**Band gap, mean nearest-neighbour distance and effective electron mass of crystals that contain phosphorus**

The following table collects calculated values of the band gap, mean nearest-neighbour distance and effective electron mass for 7 crystals that contain phosphorus. Each value was obtained with WC, as implemented in SIESTA.

```json
[
  {"crystal": "Al3InP4 (R3m)", "band gap (eV)": 1.06, "mean nearest-neighbour distance (Å)": 2.39, "electron mass (mₑ)": 0.33},
  {"crystal": "Al5Sb2As2P (Cm)", "band gap (eV)": 0.82, "mean nearest-neighbour distance (Å)": 2.48, "electron mass (mₑ)": 0.34},
  {"crystal": "Ag3PO3 (R3c)", "band gap (eV)": 1.31, "mean nearest-neighbour distance (Å)": 1.93, "electron mass (mₑ)": 0.54},
  {"crystal": "TaPO5 (C2/c)", "band gap (eV)": 3.55, "mean nearest-neighbour distance (Å)": 1.66, "electron mass (mₑ)": 0.81},
  {"crystal": "NbPO5 (C2/c)", "band gap (eV)": 2.83, "mean nearest-neighbour distance (Å)": 1.66, "electron mass (mₑ)": 0.84},
  {"crystal": "TaPO5 (P4/nmm)", "band gap (eV)": 3.54, "mean nearest-neighbour distance (Å)": 1.63, "electron mass (mₑ)": 0.86},
  {"crystal": "Ag6AsPO6 (R3)", "band gap (eV)": 1.58, "mean nearest-neighbour distance (Å)": 1.96, "electron mass (mₑ)": 0.98}
]
```

The band gap ranges from 0.82 eV for Al5Sb2As2P to 3.55 eV for TaPO5 (C2/c). Crystals with a larger mean nearest-neighbour distance tend to have a smaller band gap. The tendency does not hold for TaPO5 (C2/c) and TaPO5 (P4/nmm): TaPO5 (C2/c) has the larger mean nearest-neighbour distance, 1.66 Å against 1.63 Å, but a larger band gap, 3.55 eV against 3.54 eV. The band gaps obtained with WC usually fall below the measured ones.